## Computed Poisson's ratio, density and elastic constant C44 for crystals that contain niobium

What the table holds is the Poisson's ratio, density and elastic constant C44 of 13 crystals that contain niobium, and every value comes from a PET-OMAD-S calculation run in UPET.

```
crystal                    Poisson's ratio  density (g/cm³)  C44 (GPa)
NbB2 (P6/mmm)                        0.207             6.96     219.65
TaNb3V2N6 (P-62m)                    0.226             8.97     196.84
TaNbC2 (R-3m)                        0.287            11.25     186.90
ZrTiNbN3 (P3m1)                      0.288             7.21     186.77
Zr3Nb2N5 (R-3m)                      0.289             7.82     186.67
NbAs (NiAs type)                     0.256             8.07     167.05
TaNbB2 (P4/mmm)                      0.216            10.23     133.99
TaNbSi2 (R-3m)                       0.354             8.26     101.74
TaNbVC2 (R3m)                        0.291             9.89      92.53
TiNb2Ru3 (P4/mmm)                    0.366             9.91      72.24
NbC (WC type)                        0.313             7.69      68.82
NbPbO3 (cubic perovskite)            0.354             8.74      33.49
NbCu3Se4 (I-42m)                     0.409             5.89      17.47
```

Most of the time, the crystal with the higher Poisson's ratio is the one with the lower elastic constant C44. Not every pair fits. With 0.287, TaNbC2 has a higher Poisson's ratio than TaNbB2 (0.216), and still its elastic constant C44 of 186.90 GPa is higher than that of TaNbB2, 133.99 GPa. Look also at ZrTiNbN3 and NbAs. With 0.288 against 0.256, ZrTiNbN3 has the higher Poisson's ratio, but its elastic constant C44 of 186.77 GPa is higher than the 167.05 GPa of NbAs, so this pair breaks the tendency as well. If we look down the elastic constant C44 column, NbB2 has the highest elastic constant C44, 219.65 GPa, while NbCu3Se4 has the lowest elastic constant C44, 17.47 GPa.